Each of the 11 crystals that contain scandium in the table has its volume per atom and band gap from a calculation with BLYP, run in SIESTA 5.4.2.

```json
[
  {"crystal": "Rb3ScCl6", "structure": "Fm-3m", "volume per atom (Å³)": 35.29, "band gap (eV)": 3.91},
  {"crystal": "ScTaPd2Sn2", "structure": "R3m", "volume per atom (Å³)": 21.97, "band gap (eV)": 0.48},
  {"crystal": "Sc3InB", "structure": "Pm-3m", "volume per atom (Å³)": 21.31, "band gap (eV)": 0.00},
  {"crystal": "ScCu2IN2", "structure": "I-4m2", "volume per atom (Å³)": 15.58, "band gap (eV)": 0.00},
  {"crystal": "Sc3BiO6", "structure": "R3", "volume per atom (Å³)": 13.47, "band gap (eV)": 3.05},
  {"crystal": "ScInN2", "structure": "Cm", "volume per atom (Å³)": 12.88, "band gap (eV)": 1.23},
  {"crystal": "Sc2InN3", "structure": "P-3m1", "volume per atom (Å³)": 12.51, "band gap (eV)": 1.11},
  {"crystal": "Sc2BN3", "structure": "P6_3mc", "volume per atom (Å³)": 12.43, "band gap (eV)": 1.98},
  {"crystal": "ScAl3C3", "structure": "P6_3/mmc", "volume per atom (Å³)": 12.20, "band gap (eV)": 0.20},
  {"crystal": "ScReC2", "structure": "P6_3/mmc", "volume per atom (Å³)": 11.23, "band gap (eV)": 0.00},
  {"crystal": "ScAlN2", "structure": "R-3m", "volume per atom (Å³)": 10.36, "band gap (eV)": 0.98}
]
```

Of all entries, Rb3ScCl6 shows the largest volume per atom and ScAlN2 the smallest volume per atom. For these crystals, the band gap and the volume per atom appear unrelated. The 5 crystals that contain nitrogen have a mean volume per atom of 12.75 Å³, the others one of 19.25 Å³.